Computed values for films that contain iron: density of states near the Fermi level, maximum atomic spin moment and work function

For 7 films that contain iron, the density of states near the Fermi level, maximum atomic spin moment and work function were calculated with PBEsol+SOC, using VASP 6.6.1, and are collected in the table below. The geometry of each crystal was taken from a previous relaxation with PBEsol.

| crystal | crystal structure | film | DOS within 0.2 eV of the Fermi level (states/eV per atom) | max. spin moment of an atom (μB) | work function (eV) |
|---|---|---|---|---|---|
| FeCoNi(0001) | – | 12 Å, Fe at the surface | 1.46 | 2.345 | 5.26 |
| Mn2Fe5Si7(110) | – | 14 Å, Mn at the surface | 0.48 | 1.425 | 4.86 |
| FeNi3(311) | Cu3Au type | 4.2 Å | 1.08 | 2.990 | 4.81 |
| Fe2Si(11-20) | P-3m1 | 3.9 Å | 0.88 | 2.013 | 4.80 |
| FeNi(110) | P4/mmm | 5.2 Å | 1.07 | 2.921 | 4.76 |
| AlFe4Si2(001) | – | 10 Å, Si at the surface | 0.59 | 2.049 | 4.48 |
| Al3Fe4(001) | – | 10 Å, Al at the surface | 0.72 | 2.009 | 3.74 |

The largest maximum atomic spin moment belongs to FeNi3(311), at 2.990 μB. The smallest maximum atomic spin moment belongs to Mn2Fe5Si7(110), at 1.425 μB. On the whole, the maximum atomic spin moment and the density of states near the Fermi level rise together: where the maximum atomic spin moment is larger, the density of states near the Fermi level is mostly higher too. The trend does not hold for FeNi3(311) and FeCoNi(0001). Although FeNi3(311) has the larger maximum atomic spin moment, 2.990 μB compared with 2.345 μB, its density of states near the Fermi level of 1.08 states/eV per atom is lower than that of FeCoNi(0001), 1.46 states/eV per atom.